## Computed work function, surface energy and density of states near the Fermi level for films with (001) faces that contain silicon

For 11 films with (001) faces that contain silicon I ran PBE calculations in VASP to get the work function, surface energy and density of states near the Fermi level. The values are in the table.

```
crystal        crystal structure    film  work function (eV)  surface energy (J/m²)  DOS within 0.2 eV of the Fermi level (states/eV per atom)
TiRuSi(001)                 Pnma   7.2 Å                3.63                  2.423                                                        1.1
ZrVSi(001)                P4/nmm  14.5 Å                2.87                  2.002                                                        0.9
NbV2Si6(001)                C222  12.9 Å                4.22                  2.196                                                        0.7
MnSi(001)                  P2_13   4.5 Å                4.40                  2.016                                                        0.6
TiVSi4(001)                 P2/c   8.1 Å                4.14                  2.292                                                        0.6
Ta2VSi6(001)                C222  19.6 Å                4.05                  2.323                                                        0.6
PdPtSi2(001)              P2_1/m   6.1 Å                4.60                  1.507                                                        0.6
Ta2NbSi6(001)               C222  19.8 Å                4.19                  2.401                                                        0.6
WSiGe(001)                  C2/m  12.2 Å                4.81                  1.246                                                        0.4
Ni2RuSi6(001)               Immm  17.5 Å                4.94                  1.626                                                        0.4
ZrSi2(001)                  Cmcm   7.4 Å                4.29                  1.505                                                        0.4
```

TiRuSi(001) has the highest surface energy in the table (2.423 J/m²), and WSiGe(001) has the lowest surface energy (1.246 J/m²). Crystals with a larger work function mostly have a lower surface energy, though not in every case. Compare Ta2NbSi6(001) and ZrVSi(001). The work function of Ta2NbSi6(001) is larger (4.19 eV against 2.87 eV), and still its surface energy is higher (2.401 J/m² against 2.002 J/m²). Ni2RuSi6(001) and ZrSi2(001) also go against the trend. Ni2RuSi6(001) has the larger work function of the two (4.94 eV against 4.29 eV), but its surface energy is higher than that of ZrSi2(001) (1.626 J/m² against 1.505 J/m²). The 4 crystals that contain vanadium have a mean surface energy of 2.203 J/m², the others one of 1.818 J/m². For NbV2Si6(001) and ZrSi2(001) the work function is almost the same (4.22 eV, 4.29 eV). The surface energy is not: 2.196 J/m² for NbV2Si6(001), 1.505 J/m² for ZrSi2(001).